**Computed values of gap between filled and empty levels, maximum shift of a host atom and maximum atomic spin moment for point defects in crystals that contain oxygen**

Unnamed-code calculations with r2SCAN provided the gap between filled and empty levels, maximum shift of a host atom and maximum atomic spin moment of the 18 point defects in crystals that contain oxygen in the table.

<table>
<tr><th>crystal</th><th>crystal structure</th><th>defect</th><th>gap between filled and empty levels (eV)</th><th>max. shift of a host atom (Å)</th><th>max. spin moment of an atom (μB)</th></tr>
<tr><td>Nb2O5</td><td>–</td><td>Nb vacancy (5-fold site), sheet, cell of 27 atoms</td><td>0.20</td><td>2.239</td><td>0.749</td></tr>
<tr><td>Ba3SrMo4O16</td><td>P1</td><td>Mo vacancy (site 3 of 4), cell of 23 atoms</td><td>1.35</td><td>2.120</td><td>0.907</td></tr>
<tr><td>SrTa2O6</td><td>P4/mmm</td><td>Ta vacancy, cell of 35 atoms</td><td>1.46</td><td>1.516</td><td>0.294</td></tr>
<tr><td>ZrO2</td><td>Pca2_1</td><td>Zr vacancy, cell of 23 atoms</td><td>0.20</td><td>0.835</td><td>0.880</td></tr>
<tr><td>La2O3</td><td>Ia-3</td><td>La vacancy (site 2 of 2), cell of 39 atoms</td><td>0.00</td><td>0.508</td><td>0.174</td></tr>
<tr><td>InGaZnO4</td><td>R3m</td><td>Ga vacancy, cell of 27 atoms</td><td>0.00</td><td>0.441</td><td>0.369</td></tr>
<tr><td>ZnAlInO4</td><td>R3m</td><td>Al vacancy, cell of 48 atoms</td><td>0.00</td><td>0.413</td><td>0.431</td></tr>
<tr><td>Y2ScAlO6</td><td>R3</td><td>Y vacancy (site 2 of 2), cell of 39 atoms</td><td>0.04</td><td>0.346</td><td>0.584</td></tr>
<tr><td>Mg14Ge5O24</td><td>Pbam</td><td>Mg vacancy (site 6 of 6), cell of 85 atoms</td><td>0.16</td><td>0.259</td><td>0.564</td></tr>
<tr><td>LaOF</td><td>R-3m</td><td>La vacancy, cell of 23 atoms</td><td>0.76</td><td>0.252</td><td>0.774</td></tr>
<tr><td>LiRuBi2O6</td><td>P2_1/c</td><td>Bi-on-Li antisite, cell of 40 atoms</td><td>0.00</td><td>0.223</td><td>1.610</td></tr>
<tr><td>AlGa3O6</td><td>R3</td><td>Ga vacancy (site 3 of 3), cell of 39 atoms</td><td>0.30</td><td>0.219</td><td>0.586</td></tr>
<tr><td>LuScTa2O8</td><td>C2</td><td>Ta vacancy (site 2 of 2), cell of 23 atoms</td><td>0.16</td><td>0.205</td><td>1.139</td></tr>
<tr><td>LiHO</td><td>–</td><td>Li vacancy, sheet, cell of 23 atoms</td><td>0.00</td><td>0.181</td><td>0.085</td></tr>
<tr><td>Ga2O3</td><td>C2/m</td><td>Ga vacancy (4-fold site), cell of 29 atoms</td><td>0.60</td><td>0.147</td><td>0.771</td></tr>
<tr><td>MnMoO4</td><td>P2/c</td><td>Li interstitial, cell of 25 atoms</td><td>0.00</td><td>0.145</td><td>2.472</td></tr>
<tr><td>Na2MoO4</td><td>spinel</td><td>Na vacancy, cell of 27 atoms</td><td>0.00</td><td>0.129</td><td>0.109</td></tr>
<tr><td>ZnRh2O4</td><td>spinel</td><td>Rh-on-Zn antisite, cell of 56 atoms</td><td>0.93</td><td>0.093</td><td>1.639</td></tr>
</table>

For these crystals, the gap between filled and empty levels and the maximum shift of a host atom appear unrelated. The largest and smallest values of the maximum shift of a host atom are those of the Nb vacancy in Nb2O5 (2.239 Å) and the Rh-on-Zn antisite in ZnRh2O4 (0.093 Å).